Results for point defects in crystals that contain selenium: maximum atomic spin moment and maximum gap near the Fermi level

We computed the maximum atomic spin moment and maximum gap near the Fermi level of 6 point defects in crystals that contain selenium at the RPBE level in SIESTA, and the table gathers the values. All structures were taken from an earlier relaxation with PBEsol.

```
crystal     crystal structure                            defect  max. spin moment of an atom (μB)  max. gap near the Fermi level (eV)
NaInSe2                  R-3m        As-doped, cell of 28 atoms                             0.296                                 1.0
ZnSe              zinc blende  H interstitial, cell of 33 atoms                             0.340                                 1.5
LaCuSeO                P4/nmm        Zr-doped, cell of 32 atoms                             0.524                                 1.0
Mg3Zn3SeS5               P3m1        Sb-doped, cell of 48 atoms                             0.550                                 1.0
InCuSe2                 I-42d                            25% Ti                             0.853                                 0.4
Cr2CdSe4               spinel        As-doped, cell of 28 atoms                             3.183                                 0.3
```

Broadly, where the maximum gap near the Fermi level is larger, the maximum atomic spin moment is smaller. One departure concerns the H interstitial in ZnSe and As-doped NaInSe2. With 1.5 eV, the H interstitial in ZnSe has a larger maximum gap near the Fermi level than As-doped NaInSe2 with 1.0 eV, but its maximum atomic spin moment is larger: 0.340 μB compared with 0.296 μB.